**Computed formation energy, Debye temperature and Poisson's ratio, crystals of three elements**

This table holds formation energy, Debye temperature and Poisson's ratio of 11 crystals of three elements, each computed with PBEsol using the unnamed code.

| crystal | formation energy (eV/atom) | elastic Debye temperature (K) | Poisson's ratio |
|---|---|---|---|
| Cu2AgRu (P3m1) | 0.2894 | 334.9 | 0.36 |
| Ni2Pt2W (C2/m) | -0.2503 | 361.9 | 0.32 |
| Ni2SnBi (P-6m2) | -0.1737 | 283.0 | 0.31 |
| Nb2Co3Mo (R-3m) | -0.1297 | 480.4 | 0.31 |
| Ru4SiGe3 (R3) | -0.4055 | 426.3 | 0.30 |
| ZnCd3As8 (C222) | -0.0447 | 225.8 | 0.30 |
| TiV2C (Cmcm) | -0.4407 | 672.0 | 0.27 |
| Al2RhRu (P4/mmm) | -0.8928 | 543.9 | 0.26 |
| TaNbN2 (P-6) | -1.3325 | 605.6 | 0.25 |
| CaCuBi (P6_3mc) | -0.5015 | 249.3 | 0.24 |
| Sc5GaN6 (P-3m1) | -1.7398 | 797.7 | 0.23 |

The formation energy and the Poisson's ratio tend to rise together, with some exceptions. The comparison between ZnCd3As8 and Ni2Pt2W breaks the pattern. The formation energy is -0.0447 eV/atom for ZnCd3As8 and -0.2503 eV/atom for Ni2Pt2W, but the Poisson's ratio of ZnCd3As8, 0.30, is lower than the 0.32 found for Ni2Pt2W. Of all entries, Cu2AgRu has the highest Poisson's ratio at 0.36, while Sc5GaN6 has the lowest at 0.23.